Here are 11 point defects in crystals that contain carbon with their density of states near the Fermi level, distance to the site's neighbours and change in volume per atom. The values come from HSE06 calculations run in the unnamed plane-wave code.

```
crystal   crystal structure                      defect  DOS within 0.4 eV of the Fermi level (states/eV per atom)  mean distance to neighbours (Å)  change in volume (%)
Sc2C              CdI2 type  Ti-doped, cell of 27 atoms                                                        0.6                            2.072                -1.753
Ti3AlC                Pm-3m  Pb-doped, cell of 40 atoms                                                        0.5                            2.998                 0.771
W2C                   P-31m  Cr-doped, cell of 27 atoms                                                        0.4                            1.994                -1.115
GaMo2C             P6_3/mmc  Nb-doped, cell of 32 atoms                                                        0.4                            2.141                 0.515
Ga2Mo2C            P6_3/mmc                     6.25% V                                                        0.3                            2.011                -0.700
Zr5Ga2C3               R-3m  Ge-doped, cell of 30 atoms                                                        0.2                            3.142                -0.558
TaC               rock salt  Sb-doped, cell of 54 atoms                                                        0.2                            2.234                 0.776
HfC               rock salt  Na-doped, cell of 32 atoms                                                        0.2                            2.436                 0.722
YC2                  I4/mmm   N-doped, cell of 24 atoms                                                        0.2                            1.312                -0.700
Si2Ge9C                P3m1  Bi-doped, cell of 36 atoms                                                        0.1                            2.685                 2.619
B13C2                  R-3m                     7.69% N                                                        0.1                            1.797                -4.446
```

Of all the crystals here, B13C2 with 7.69% N has the smallest change in volume per atom, -4.446 %, and Bi-doped Si2Ge9C the largest, 2.619 %. Change in volume per atom and distance to the site's neighbours tend to move together here. The crystals with a larger change in volume per atom mostly show a larger distance to the site's neighbours. Compare Sb-doped TaC and Ge-doped Zr5Ga2C3: Sb-doped TaC has a change in volume per atom of 0.776 % and Ge-doped Zr5Ga2C3 one of -0.558 %, so Sb-doped TaC has the larger change in volume per atom. Its distance to the site's neighbours is smaller, though: 2.234 Å for Sb-doped TaC, 3.142 Å for Ge-doped Zr5Ga2C3. A further exception: N-doped YC2 has a larger change in volume per atom than Ti-doped Sc2C (-0.700 % and -1.753 %), and still its distance to the site's neighbours of 1.312 Å is smaller than the 2.072 Å of Ti-doped Sc2C. A similar change in volume per atom doesn't mean a similar distance to the site's neighbours. Pb-doped Ti3AlC has 0.771 % and Sb-doped TaC has 0.776 %, but their distance to the site's neighbours comes out at 2.998 Å and 2.234 Å.